### Results for crystals that contain nickel: Fermi velocities

Below are the Fermi velocities of 12 crystals that contain nickel. They were calculated, not measured. The method was rSCAN, and the program was GPAW 26.7.0. The geometries come from a prior relaxation with PBE. Unlike the other columns, the mean atomic mass is fixed by the formula.

```json
[
  {"crystal": "Ni3Si (Cu3Au type)", "mean atomic mass (u)": 51, "mean Fermi velocity (×10⁵ m/s)": 1.702},
  {"crystal": "NiPt (P4/mmm)", "mean atomic mass (u)": 127, "mean Fermi velocity (×10⁵ m/s)": 4.041},
  {"crystal": "NiCu (CsCl type)", "mean atomic mass (u)": 61, "mean Fermi velocity (×10⁵ m/s)": 2.215},
  {"crystal": "Ni2SeS (P-6m2)", "mean atomic mass (u)": 57, "mean Fermi velocity (×10⁵ m/s)": 3.696},
  {"crystal": "FeNi3 (Cu3Au type)", "mean atomic mass (u)": 58, "mean Fermi velocity (×10⁵ m/s)": 3.876},
  {"crystal": "CoNiCu2 (P3m1)", "mean atomic mass (u)": 61, "mean Fermi velocity (×10⁵ m/s)": 4.069},
  {"crystal": "GaNi3 (Cu3Au type)", "mean atomic mass (u)": 61, "mean Fermi velocity (×10⁵ m/s)": 2.980},
  {"crystal": "Ni3Sb (Cu3Au type)", "mean atomic mass (u)": 74, "mean Fermi velocity (×10⁵ m/s)": 2.686},
  {"crystal": "NiAuSn2 (P-3m1)", "mean atomic mass (u)": 123, "mean Fermi velocity (×10⁵ m/s)": 7.513},
  {"crystal": "FeNiPtRe (Pmmm)", "mean atomic mass (u)": 124, "mean Fermi velocity (×10⁵ m/s)": 2.879},
  {"crystal": "NiCu (WC type)", "mean atomic mass (u)": 61, "mean Fermi velocity (×10⁵ m/s)": 3.643},
  {"crystal": "NiSi (Pmmn)", "mean atomic mass (u)": 43, "mean Fermi velocity (×10⁵ m/s)": 5.932}
]
```

The Fermi velocity ranges from 1.702 ×10⁵ m/s for Ni3Si to 7.513 ×10⁵ m/s for NiAuSn2. The Fermi velocities and the mean atomic masses of these crystals appear unrelated.